With PBEsol in SIESTA, the maximum atomic spin moments were calculated for 9 crystals that contain iron, and the table collects the results. The crystal structures had been relaxed beforehand with PBE. The mean atomic mass comes from the formula, not from the calculations.

```
crystal              max. spin moment of an atom (μB)  mean atomic mass (u)
MnFeNi3Pd3 (P-4m2)                              3.673                  75.8
MnFe2CoNi8 (Pmm2)                               3.154                  57.9
CdFeTe2 (P-4m2)                                 3.120                 105.9
Sr3Fe2CuO6 (P4/mmm)                             3.046                  44.5
Fe2NiPdPt2 (P1)                                 3.032                 111.2
MnFeCoNi (Pmmm)                                 2.893                  57.1
Fe2Ni9Pt (P4/mmm)                               2.845                  69.6
FeMo (P4/mmm)                                   2.561                  75.9
Al2Fe2Co (C2/m)                                 2.230                  44.9
```

At the extremes of maximum atomic spin moment stand MnFeNi3Pd3 with 3.673 μB and Al2Fe2Co with 2.230 μB. No evident pattern links the maximum atomic spin moment to the mean atomic mass among these crystals. Such calculations leave open whether each crystal here can actually be made, and a few are known only on paper.